The table lists the minimum direct gap, electron affinity and ionisation energy of 8 films that contain arsenic, calculated with PBEsol in CP2K 2026.2. The crystal structures were relaxed beforehand with r2SCAN.

```
crystal             crystal structure    film  minimum direct gap (eV)  electron affinity (eV)  ionisation energy (eV)
Ga2BSbAs2(11-20)                 P3m1   3.9 Å                      1.4                     3.9                     5.2
Al2In3As3P2(010)                   Cm   8.3 Å                      1.4                     3.9                     5.2
Ga2AsN(100)                    Pmn2_1   7.1 Å                      1.4                     3.9                     5.2
Al2SbAs(11-20)                   P3m1  10.4 Å                      1.3                     3.9                     4.9
BaCdAsF(100)                   P4/nmm   8.8 Å                      0.9                     2.6                     3.5
Al2B3As5(100)                      C2  12.4 Å                      0.9                     3.6                     4.5
Ga2In3As3P2(11-20)                R3m   6.2 Å                      0.7                     4.6                     5.0
BaAgAs(11-20)                P6_3/mmc   9.1 Å                      0.4                     3.0                     3.4
```

As a tendency, the ionisation energy is higher for the crystals with a larger electron affinity. Ga2In3As3P2(11-20) and Ga2BSbAs2(11-20) run against this tendency. The electron affinity is 4.6 eV for Ga2In3As3P2(11-20) and 3.9 eV for Ga2BSbAs2(11-20), but the ionisation energy of Ga2In3As3P2(11-20), 5.0 eV, is lower than that of Ga2BSbAs2(11-20), 5.2 eV. Ga2In3As3P2(11-20) shows the largest electron affinity in the table, 4.6 eV, while BaCdAsF(100) shows the smallest, 2.6 eV.